# Calculated maximum gap near the Fermi level and distance to the site's neighbours for a set of point defects in crystals that contain hydrogen

Listed below are 10 point defects in crystals that contain hydrogen together with their maximum gap near the Fermi level and distance to the site's neighbours. These quantities were computed with PBE, and the calculations were run in GPAW 26.7.0.

```
crystal    crystal structure                                                             defect  max. gap near the Fermi level (eV)  mean distance to neighbours (Å)
H4NF                  P6_3mc                                          O-doped, cell of 36 atoms                                5.80                           1.1699
Na2LiAlH6              Fm-3m                                         Zn-doped, cell of 40 atoms                                1.72                           1.9097
CaGaGeH                 P3m1                                         Si-doped, cell of 36 atoms                                0.35                           1.6218
InHF2                 P4/mmm                                         Ti-doped, cell of 32 atoms                                1.52                           1.8638
LiAlH4                  Cmm2                  6.25% O, +0.75% biaxial strain in the (110) plane                                3.24                           1.7533
NaH                   I4/mmm  Sr-doped, +1% biaxial strain in the (001) plane, cell of 32 atoms                                3.12                           2.4802
LiH                rock salt                                         Pb-doped, cell of 54 atoms                                1.77                           2.3230
CsHF2                 I4/mcm                                          K-doped, cell of 32 atoms                                6.55                           2.9445
RbLi2H3                P-3m1                                         Cd-doped, cell of 24 atoms                                1.73                           2.3355
RbNaHI                  P4mm                                                           12.5% Te                                3.11                           3.2079
```

In the present set, the maximum gap near the Fermi level offers no clear indication of the distance to the site's neighbours. On average, the distance to the site's neighbours is 2.5326 Å for the 3 crystals that contain sodium and 2.0017 Å for the others. The distance to the site's neighbours ranges from 1.1699 Å for O-doped H4NF to 3.2079 Å for RbNaHI with 12.5% Te.